# Computed band gaps of crystals of space group C2/c that contain oxygen

This table collects calculated band gaps for 6 crystals of space group C2/c that contain oxygen. The method throughout is rev-vdW-DF2, and the program is CP2K 2026.2. The mean atomic mass is given from the formula of each crystal. No calculation of the structure enters it.

```
crystal  mean atomic mass (u)  band gap (eV)
Hg2MoO4                 80.16          1.498
ZrHfO4                  55.62          4.213
OsO4                    50.85          3.304
PdSe2O5                 43.04          0.716
FeO4                    23.97          0.811
Li2CO3                  12.31          5.006
```

Among these crystals the band gap is largest for Li2CO3 and smallest for PdSe2O5, with values of 5.006 eV and 0.716 eV. For these crystals the band gap and the mean atomic mass appear unrelated, at least in any way that is clear from the table.